## Films with (11-20) faces and their calculated surface energy and minimum direct gap

This table reports calculated surface energy and minimum direct gap for 11 films with (11-20) faces. The calculations used PBEsol in VASP.

```
crystal             crystal structure    film  surface energy (J/m²)  minimum direct gap (eV)
Ca2BrN(11-20)                    R-3m   7.3 Å                    0.9                     1.32
Al2In3As3P2(11-20)                R3m   6.2 Å                    0.7                     0.62
Sn2PbSe3(11-20)                 P-3m1   8.5 Å                    0.3                     0.81
In3AsP2(11-20)                   P3m1  10.5 Å                    0.6                     0.94
MgZnO2(11-20)                     R3m   4.8 Å                    1.3                     2.03
SrZn2P2(11-20)                  P-3m1   6.1 Å                    0.8                     0.78
Ga2SbAs(11-20)                    R3m  10.4 Å                    0.6                     0.61
AlGaIn2Sb4(11-20)                P3m1   4.5 Å                    0.4                     1.36
MgZn3Se2S2(11-20)                P3m1   9.8 Å                    0.4                     2.24
Al2AsP(11-20)                    P3m1  11.9 Å                    0.8                     1.55
Be2CdHgS4(11-20)                 P3m1   7.5 Å                    0.1                     1.84
```

With 2.24 eV, MgZn3Se2S2(11-20) shows the largest minimum direct gap of the crystals listed, whereas Ga2SbAs(11-20) shows the smallest minimum direct gap, 0.61 eV. The table reveals no consistent connection between surface energy and minimum direct gap. The mean minimum direct gap is 0.93 eV among the 4 crystals that contain arsenic and 1.48 eV among the remainder.